The following table gives the electron affinity, ionisation energy and minimum direct gap for 9 films that contain oxygen. Every entry is the result of an rSCAN calculation performed with VASP 6.6.1. The crystal structures used here had previously been relaxed with r2SCAN.

| crystal | crystal structure | film | electron affinity (eV) | ionisation energy (eV) | minimum direct gap (eV) |
|---|---|---|---|---|---|
| CdO(110) | zinc blende | 10.8 Å | 5.27 | 5.93 | 0.66 |
| ZrSO(100) | P4/nmm | 5.4 Å | 4.02 | 5.97 | 1.96 |
| TiO2(110) | P4_2/mnm | 16.2 Å | 5.68 | 7.68 | 2.00 |
| HfSnO4(100) | Cmmm | 13.4 Å | 5.91 | 7.83 | 2.06 |
| Y2O3(010) | Pccn | 18.2 Å | 1.65 | 4.03 | 2.40 |
| HfTiO4(010) | P2_12_12 | 7.6 Å | 3.93 | 6.85 | 2.91 |
| BSbO4(100) | I-4 | 7.2 Å | 3.61 | 6.90 | 3.46 |
| Ga2O3(0001) | R-3c | 6.7 Å | 3.67 | 7.32 | 3.72 |
| LiScO2(001) | P4_12_12 | 9.9 Å | 1.40 | 5.29 | 3.92 |

The electron affinity ranges from 1.40 eV for LiScO2(001) to 5.91 eV for HfSnO4(100). I find that electron affinity and minimum direct gap tend to move in opposite directions: where the electron affinity is larger, the minimum direct gap is usually smaller. Consider HfSnO4(100) and CdO(110). The electron affinity is 5.91 eV for HfSnO4(100) and 5.27 eV for CdO(110), so HfSnO4(100) has the larger electron affinity. Its minimum direct gap, however, is larger: 2.06 eV, as against 0.66 eV.